All 10 crystals of space group Cc in the table were calculated in MACE with MACE-MPA-0, and the Young's modulus, transverse speed of sound, Poisson's ratio and longitudinal speed of sound given are the resulting values.

```
crystal     Young's modulus (GPa)  transverse speed of sound (km/s)  Poisson's ratio  longitudinal speed of sound (km/s)
ScBSO2                      119.0                             3.776            0.329                               7.485
ScInO3                      172.4                             3.417            0.309                               6.500
AlGa2As3                     85.6                             2.680            0.302                               5.032
Si3GeSn2N8                  175.6                             3.806            0.312                               7.278
HfSiN2O                     137.0                             3.088            0.313                               5.922
Si3Sn3N8                    154.4                             3.501            0.314                               6.730
ZrSiN2O                     105.3                             3.347            0.355                               7.059
YMg2PO6                     101.7                             3.194            0.336                               6.433
TiSiN2O                      85.3                             3.418            0.317                               6.601
In2PbO4                      37.8                             1.537            0.310                               2.929
```

Broadly speaking, crystals whose longitudinal speed of sound is higher mostly have a higher transverse speed of sound too. Comparing ZrSiN2O and TiSiN2O shows an exception. The longitudinal speed of sound is higher for ZrSiN2O (7.059 km/s) than for TiSiN2O (6.601 km/s). The transverse speed of sound, however, is lower for ZrSiN2O (3.347 km/s) than for TiSiN2O (3.418 km/s).